## Films with (11-20) faces: surface energy, mean nearest-neighbour distance and ionisation energy

We calculated the surface energy, mean nearest-neighbour distance and ionisation energy of 9 films with (11-20) faces. The method was r2SCAN. The program was VASP. The results are collected in the table below.

```
crystal           crystal structure    film  surface energy (J/m²)  mean nearest-neighbour distance (Å)  ionisation energy (eV)
CsAsF6(11-20)                   R-3   7.4 Å                  0.104                                1.913                    9.75
AlGaPN(11-20)                  P3m1   5.2 Å                  0.752                                1.981                    5.56
Ga4CdSb4S(11-20)                R3m   8.6 Å                  0.509                                2.558                    4.98
MgO(11-20)                 wurtzite   6.6 Å                  1.576                                1.916                    5.89
AlIn2Sb3(11-20)                P3m1   4.5 Å                  0.408                                2.712                    5.14
AlSb(11-20)                wurtzite   4.4 Å                  0.522                                2.618                    5.55
CsClO3(11-20)                   R3m  12.7 Å                  0.183                                1.824                    6.64
MgZnO2(11-20)                   R3m   6.5 Å                  1.342                                1.902                    5.75
ZnPbS2(11-20)                   R3m   3.9 Å                  0.288                                2.363                    5.42
```

Which crystal has the highest ionisation energy? The answer is CsAsF6(11-20), with 9.75 eV. The lowest ionisation energy is found for Ga4CdSb4S(11-20), with 4.98 eV. A pattern appears when we sort by ionisation energy. As the ionisation energy becomes higher, the mean nearest-neighbour distance mostly becomes smaller. Some crystals may break the pattern. The trend has exceptions, and CsAsF6(11-20) and CsClO3(11-20) are one example. CsAsF6(11-20) has a higher ionisation energy than CsClO3(11-20) (9.75 eV versus 6.64 eV). Still, the mean nearest-neighbour distance of CsAsF6(11-20) is larger (1.913 Å versus 1.824 Å). AlGaPN(11-20) and AlSb(11-20) make an instructive pair. The ionisation energy is 5.56 eV for AlGaPN(11-20) and 5.55 eV for AlSb(11-20). The mean nearest-neighbour distance, however, is 1.981 Å for AlGaPN(11-20) and 2.618 Å for AlSb(11-20). Let us compare averages. The 3 crystals that contain antimony have a mean ionisation energy of 5.22 eV. The rest have a mean ionisation energy of 6.50 eV.